For 10 crystals that contain titanium, the table gives the band gap and maximum atomic spin moment as obtained from mBJ calculations carried out with VASP. Before these calculations, the structures were relaxed with a different method, PBEsol. No calculation enters the mean atomic mass. It follows from the formula of each crystal.

```
crystal            band gap (eV)  mean atomic mass (u)  max. spin moment of an atom (μB)
TiMnO3 (R3c)               1.372                    30                              4.37
Ti2MnNiO6 (R3)             1.704                    31                              4.49
TiNiO3 (R-3)               2.966                    31                              1.76
TiNiO3 (R3c)               2.698                    31                              1.73
TiNi4SiO8 (F-43m)          3.369                    31                              1.76
TiNi4GeO8 (F-43m)          3.319                    35                              1.76
TiMn2SnO6 (R3)             1.753                    37                              4.56
TiNi4SnO8 (F-43m)          2.534                    38                              1.76
TiCu2SnO6 (R3)             0.000                    39                              0.81
HfTiMn2O6 (R3)             2.187                    43                              4.56
```

Knowing the band gap of a crystal in this table tells us little about its maximum atomic spin moment. Averaged over the 4 crystals that contain manganese, the maximum atomic spin moment is 4.50 μB. For the remaining crystals the mean is 1.60 μB.